Notes on crystals that contain iron: density and formation energy

The following 11 crystals that contain iron were calculated with PBE. The program was VASP. The table shows their density and formation energy. With PBE, calculated volumes are usually a little larger than measured ones, and densities a little lower. A caution is in order. Calculations like these do not establish that each crystal can be made, and some exist only on paper.

```
crystal       structure  density (g/cm³)  formation energy (eV/atom)
FePO4            P3_121              2.8                      -1.846
CsFeTe2            C2/c              4.6                      -0.522
Ca2TaFeO6          I4/m              5.7                      -2.580
LiTl2FeF6         P-3m1              6.0                      -2.184
SrFe2SnO6        P4/mmm              6.0                      -1.523
ZnAl3FeNi3         P4mm              6.5                      -0.488
Fe3Co4Ni2Si3      P-3m1              7.5                      -0.331
MnFeNi2Ge2        P-6m2              8.3                      -0.198
HfFe2Si2           Pbcm              8.8                      -0.668
FeCo7              Pmm2              8.9                       0.023
MnFeNi9Pt          P3m1              9.9                      -0.083
```

Crystals with a higher density tend to have a higher formation energy as well. The rule is not strict. Not every pair follows this. LiTl2FeF6 has a density of 6.0 g/cm³, and CsFeTe2 one of 4.6 g/cm³. The formation energy of LiTl2FeF6 is lower, however, at -2.184 eV/atom compared with -0.522 eV/atom.

We may divide the table into two groups. The 3 crystals that contain oxygen have a mean formation energy of -1.983 eV/atom. The others have one of -0.556 eV/atom. The formation energy reaches its maximum for FeCo7 and its minimum for Ca2TaFeO6. The two values are 0.023 eV/atom and -2.580 eV/atom.